Calculated isotopically pure lattice thermal conductivity at 300 K and lattice parameter a of crystals of space group I-42d

The isotopically pure lattice thermal conductivity at 300 K and lattice parameter a in this table belong to 11 crystals of space group I-42d and result from calculations with PET-OMat-S in UPET.

```json
[
  {"crystal": "GaAlN2", "lattice thermal conductivity at 300 K, single isotopes (W/(m K))": 85.41, "a (Å)": 4.473},
  {"crystal": "LiPN2", "lattice thermal conductivity at 300 K, single isotopes (W/(m K))": 35.38, "a (Å)": 4.570},
  {"crystal": "MgGeN2", "lattice thermal conductivity at 300 K, single isotopes (W/(m K))": 57.96, "a (Å)": 4.724},
  {"crystal": "SiO2", "lattice thermal conductivity at 300 K, single isotopes (W/(m K))": 12.99, "a (Å)": 5.044},
  {"crystal": "CuBSe2", "lattice thermal conductivity at 300 K, single isotopes (W/(m K))": 5.18, "a (Å)": 5.335},
  {"crystal": "CdSiP2", "lattice thermal conductivity at 300 K, single isotopes (W/(m K))": 12.24, "a (Å)": 5.728},
  {"crystal": "GaAlAs2", "lattice thermal conductivity at 300 K, single isotopes (W/(m K))": 32.16, "a (Å)": 5.740},
  {"crystal": "MgHgS2", "lattice thermal conductivity at 300 K, single isotopes (W/(m K))": 1.24, "a (Å)": 5.825},
  {"crystal": "Cd2SeS", "lattice thermal conductivity at 300 K, single isotopes (W/(m K))": 10.48, "a (Å)": 6.074},
  {"crystal": "InCuTe2", "lattice thermal conductivity at 300 K, single isotopes (W/(m K))": 6.10, "a (Å)": 6.285},
  {"crystal": "MgHgTe2", "lattice thermal conductivity at 300 K, single isotopes (W/(m K))": 1.11, "a (Å)": 6.559}
]
```

Sort the table by lattice parameter a, and the isotopically pure lattice thermal conductivity at 300 K mostly decreases along it. Compare GaAlAs2 and CuBSe2: the lattice parameter a is 5.740 Å for GaAlAs2 and 5.335 Å for CuBSe2, while the isotopically pure lattice thermal conductivity at 300 K is 32.16 W/(m K) and 5.18 W/(m K). So GaAlAs2 has the larger lattice parameter a but a higher isotopically pure lattice thermal conductivity at 300 K. Averaged over the 3 crystals that contain nitrogen, the isotopically pure lattice thermal conductivity at 300 K comes to 59.58 W/(m K). The other crystals give a mean of 10.19 W/(m K).